### Calculated mean nearest-neighbour distance and surface energy of films with (110) faces

We calculate the mean nearest-neighbour distance and surface energy of 15 films with (110) faces with SevenNet-l3i5, using SevenNet, and collect the results in the table below.

```
crystal        crystal structure    film  mean nearest-neighbour distance (Å)  surface energy (J/m²)
SnSe(110)              rock salt   6.3 Å                               2.9167                  0.431
TaAl(110)                 P4/mmm   9.9 Å                               2.8400                  2.025
TiAl(110)                 P4/mmm   6.0 Å                               2.8314                  1.511
LiMgPtSn(110)              F-43m   6.8 Å                               2.7499                  0.616
AlSb(110)            zinc blende  13.1 Å                               2.6712                  0.475
TiCo2Sn(110)             Heusler   4.2 Å                               2.4849                  1.216
WP(110)                   I4_1md   3.4 Å                               2.4255                  1.842
AlInP2(110)               Pmc2_1  10.4 Å                               2.4008                  0.655
Co(110)                      fcc   5.0 Å                               2.3613                  2.565
CoSi2(110)              fluorite   3.8 Å                               2.2356                  1.706
NaAgO(110)          half-Heusler   4.0 Å                               2.1909                  0.404
NbC(110)             zinc blende   6.8 Å                               2.0513                  1.682
HfO2(110)                 P2_1/c  10.8 Å                               2.0393                  1.315
TiO2(110)               P4_2/mnm   6.4 Å                               1.8632                  0.279
SiO2(110)                 rutile  11.9 Å                               1.7414                  1.118
```

The mean nearest-neighbour distance is largest for SnSe(110), at 2.9167 Å, and smallest for SiO2(110), at 1.7414 Å. This set of crystals shows no clear link between mean nearest-neighbour distance and surface energy. AlInP2(110) (2.4008 Å) and Co(110) (2.3613 Å) hardly differ in mean nearest-neighbour distance. Their surface energy values, 0.655 J/m² and 2.565 J/m², differ clearly.